## The minimum direct gaps of crystals that contain tantalum

For 13 crystals that contain tantalum, the following table gives the minimum direct gaps as calculated with AM05 in Quantum ESPRESSO 7.5. Before these calculations, the crystal structures are relaxed with PBE. We take the mean atomic mass directly from the formula rather than from the calculations.

| crystal | structure | minimum direct gap (eV) | mean atomic mass (u) |
|---|---|---|---|
| ScTaO4 | P-4m2 | 2.877 | 48.3 |
| TaVO5 | C2/m | 1.699 | 44.6 |
| CsLiTa2O6 | R3m | 2.914 | 59.8 |
| Lu2TaNbO8 | C2 | 3.788 | 62.6 |
| KLaTaBiO6 | P4mm | 1.713 | 66.4 |
| Ba2ScTaO6 | Amm2 | 1.763 | 59.7 |
| TaNb3N4 | Pmm2 | 0.613 | 64.5 |
| LuTaO4 | P2_1 | 3.380 | 70.0 |
| Ta2O5 | Cmmm | 2.736 | 63.1 |
| LuTaO4 | P-4m2 | 2.817 | 70.0 |
| YTaO4 | P2_1/c | 3.825 | 55.6 |
| Li2TaNbO6 | R3 | 3.528 | 38.4 |
| LaTaO4 | P2_1/c | 3.579 | 64.0 |

Comparing the mean atomic mass with the minimum direct gap, we see no consistent pattern in this table. With 64.5 u and 64.0 u, the mean atomic mass of TaNb3N4 and LaTaO4 is almost equal, while the minimum direct gap is 0.613 eV for TaNb3N4 and 3.579 eV for LaTaO4. YTaO4 has the largest minimum direct gap in the table, 3.825 eV, and TaNb3N4 has the smallest, 0.613 eV.